The table lists the substitution energy and maximum gap near the Fermi level of 6 titanium-doped crystals, calculated with r2SCAN+D3(BJ)-ATM in the unnamed plane-wave code.

| crystal | crystal structure | defect | substitution energy (eV) | max. gap near the Fermi level (eV) |
|---|---|---|---|---|
| SrMoO4 | I4_1/a | Ti-doped, cell of 24 atoms | 2.30 | 3.013 |
| Na3VO4 | I-42m | Ti-doped, cell of 32 atoms | 1.72 | 4.032 |
| LaVO4 | P2_1/c | Ti-doped, cell of 24 atoms | 1.41 | 2.891 |
| VCu3S4 | P-43m | Ti-doped, cell of 32 atoms | −0.33 | 1.202 |
| GaCuSe2 | I-42d | Ti-doped, cell of 32 atoms | −0.69 | 0.396 |
| SrBi2O6 | P-31m | Ti-doped, cell of 27 atoms | −4.89 | 1.663 |

Of all the entries, Ti-doped Na3VO4 has the largest maximum gap near the Fermi level, at 4.032 eV. The smallest is that of Ti-doped GaCuSe2, at 0.396 eV. Where the maximum gap near the Fermi level is larger, the substitution energy is mostly higher too. The tendency does not hold for Ti-doped Na3VO4 and Ti-doped SrMoO4. Although Ti-doped Na3VO4 has the larger maximum gap near the Fermi level of the two (4.032 eV, 3.013 eV), its substitution energy of 1.72 eV is lower than the 2.30 eV of Ti-doped SrMoO4. All defects are taken as neutral, with energies referred to the pure elements for the atoms exchanged.